Effective hole mass and minimum direct gap for crystals that contain aluminium

Calculated effective hole mass and minimum direct gap of 10 crystals that contain aluminium are given below. Method: LDA. Program: GPAW. Before these calculations, all structures had been relaxed with PBEsol. Unlike the other values, the mean atomic mass is not computed. It is derived from the formula.

| crystal | structure | hole mass (mₑ) | minimum direct gap (eV) | mean atomic mass (u) |
|---|---|---|---|---|
| ScAl2InO6 | P-3m1 | 1.573 | 3.1 | 31 |
| Ga3AlN4 | Pm | 0.507 | 2.6 | 37 |
| Al2In2SeS3 | Pm | 0.516 | 1.7 | 57 |
| Sr2TaAlO6 | P4/mmm | 1.245 | 1.6 | 48 |
| GaAlP2 | P-4m2 | 0.266 | 1.5 | 40 |
| LiAlCd2Te4 | I-42m | 0.290 | 1.4 | 96 |
| AlCd2CuTe4 | I-42m | 0.161 | 0.7 | 103 |
| GaAlSb2 | P-4m2 | 0.079 | 0.4 | 85 |
| Al3BAs4 | Amm2 | 0.182 | 0.4 | 49 |
| Al3Sb2As | P3m1 | 0.164 | 0.3 | 67 |

The effective hole mass of ScAl2InO6, 1.573 mₑ, is the largest in the table. That of GaAlSb2, 0.079 mₑ, is the smallest. In most cases, the larger the minimum direct gap, the larger the effective hole mass. One exception: Ga3AlN4, with minimum direct gap 2.6 eV, has an effective hole mass of 0.507 mₑ, while Sr2TaAlO6, with minimum direct gap 1.6 eV, has 1.245 mₑ. So Ga3AlN4 has the larger minimum direct gap but its effective hole mass is smaller.